**Band gaps of crystals that contain silicon**

This table contains calculated values of the band gaps for 6 crystals that contain silicon. The calculations were made with HSE06+D3(BJ) in the unnamed code. The crystal structures were relaxed with r2SCAN before these calculations. The mean atomic mass is not a calculated result but follows from the formula.

| crystal | structure | mean atomic mass (u) | band gap (eV) |
|---|---|---|---|
| SiO2 | P6_422 | 20 | 7.50 |
| SiO2 | P4_12_12 | 20 | 7.51 |
| Si3GeO8 | C2 | 24 | 6.84 |
| SiGeO4 | C222_1 | 27 | 6.43 |
| SiGe3O8 | C2 | 31 | 5.83 |
| WMo2Si6 | C222 | 60 | 0.41 |

The band gap mostly decreases as the mean atomic mass increases. Among the crystals listed, the band gap is largest for SiO2 (P4_12_12) at 7.51 eV and smallest for WMo2Si6 at 0.41 eV.